## Results on defect formation energy, outward shift of the neighbours, maximum shift of a host atom and density of states near the Fermi level for point defects in crystals that contain titanium

The following table gives calculated values for 7 point defects in crystals that contain titanium. The defect formation energy, outward shift of the neighbours, maximum shift of a host atom and density of states near the Fermi level were computed with PBEsol, and all runs were performed with VASP 6.6.1.

| crystal | crystal structure | defect | defect formation energy (eV) | mean outward shift of neighbours (Å) | max. shift of a host atom (Å) | DOS within 0.4 eV of the Fermi level (states/eV per atom) |
|---|---|---|---|---|---|---|
| Hf2TiC2N | I4mm | N vacancy, cell of 29 atoms | 3.622 | 0.08 | 0.10 | 0.23 |
| Sr2TiTaO6 | P4/mmm | Sr vacancy, cell of 29 atoms | 3.009 | 0.07 | 0.11 | 0.13 |
| Ti2AlC | P6_3/mmc | C vacancy, cell of 31 atoms | 3.061 | 0.06 | 0.06 | 0.49 |
| HfTiVN3 | P3m1 | V vacancy, cell of 23 atoms | 1.952 | 0.05 | 0.09 | 0.42 |
| TiAl | WC type | Ti vacancy, cell of 35 atoms | 1.857 | 0.03 | 0.06 | 1.03 |
| Ti3NbC2 | Imm2 | Ti vacancy (site 1 of 3), cell of 23 atoms | 4.502 | 0.02 | 0.09 | 0.59 |
| ZrTiN2 | R-3m | Ti-on-Zr antisite, cell of 32 atoms | 0.138 | -0.06 | 0.07 | 0.38 |

Crystals with a larger maximum shift of a host atom tend to have a lower density of states near the Fermi level, although the relation is not strict. This does not hold for the Ti vacancy in Ti3NbC2 and the Ti-on-Zr antisite in ZrTiN2. The maximum shift of a host atom is 0.09 Å for the Ti vacancy in Ti3NbC2 and 0.07 Å for the Ti-on-Zr antisite in ZrTiN2, while the density of states near the Fermi level is 0.59 states/eV per atom and 0.38 states/eV per atom, so the density of states near the Fermi level of the Ti vacancy in Ti3NbC2 is higher.